### Data brief on crystals of three elements: effective hole mass and band gap

For 7 crystals of three elements, I give the effective hole mass and band gap below. These are calculated values, obtained with WC as implemented in GPAW 26.7.0. The geometries come from an earlier relaxation with LDA. Mean atomic masses come from the chemical formulas and are not part of the computed results.

```
crystal  structure  mean atomic mass (u)  hole mass (mₑ)  band gap (eV)
Si2CO6          C2                    18            2.64           6.44
Ta3VO10         Pm                    54            2.35           1.11
Si3GeO8         C2                    24            2.32           5.02
Li2SO3          Cc                    16            2.05           4.73
TiGe3C4       P3m1                    39            0.52           1.04
Zn2TeSe       P3m1                    84            0.22           0.52
GaIn2P3         Cm                    65            0.16           0.81
```

The largest effective hole mass in the table belongs to Si2CO6, at 2.64 mₑ, and the smallest to GaIn2P3, at 0.16 mₑ. Where the band gap is larger, the effective hole mass is usually larger too.

Si3GeO8 and Ta3VO10 do not fit the tendency. With 5.02 eV against 1.11 eV, Si3GeO8 has the larger band gap, while its effective hole mass of 2.32 mₑ is smaller than the 2.35 mₑ of Ta3VO10. The crystals that contain oxygen, 4 in number, average 2.34 mₑ in effective hole mass, while the rest average 0.30 mₑ.